The table lists formation energy and volume per atom for 9 crystals that contain gold, calculated with PBEsol in Quantum ESPRESSO. The mean atomic mass is not a calculated result. It follows from the formula.

| crystal | formation energy (eV/atom) | volume per atom (Å³) | mean atomic mass (u) |
|---|---|---|---|
| In2CuAuTe2Se2 (C2) | -0.24 | 28.222 | 112.91 |
| Cu2AgAuSn2 (I4mm) | -0.05 | 17.736 | 111.56 |
| Au2I3 (R-3c) | -0.08 | 30.027 | 154.93 |
| MgHf4Al6Au (C2/m) | -0.42 | 17.362 | 91.43 |
| SrAu4P2 (R-3m) | -0.29 | 19.211 | 133.92 |
| LiAuPbN2 (P-4m2) | 0.69 | 14.780 | 87.82 |
| AgAu3Hg4Te4I4 (Pm) | -0.16 | 32.495 | 157.45 |
| ZrGaAu (half-Heusler) | -0.59 | 20.098 | 119.31 |
| Ni3Au (R-3m) | 0.18 | 12.371 | 93.26 |

Sorting by volume per atom roughly sorts by mean atomic mass too: the larger the volume per atom, the higher the mean atomic mass, on the whole. Exceptions exist, among them In2CuAuTe2Se2 and SrAu4P2. The volume per atom of In2CuAuTe2Se2 is larger (28.222 Å³ versus 19.211 Å³), while its mean atomic mass is lower (112.91 u versus 133.92 u). The volume per atom is largest for AgAu3Hg4Te4I4, at 32.495 Å³, and smallest for Ni3Au, at 12.371 Å³.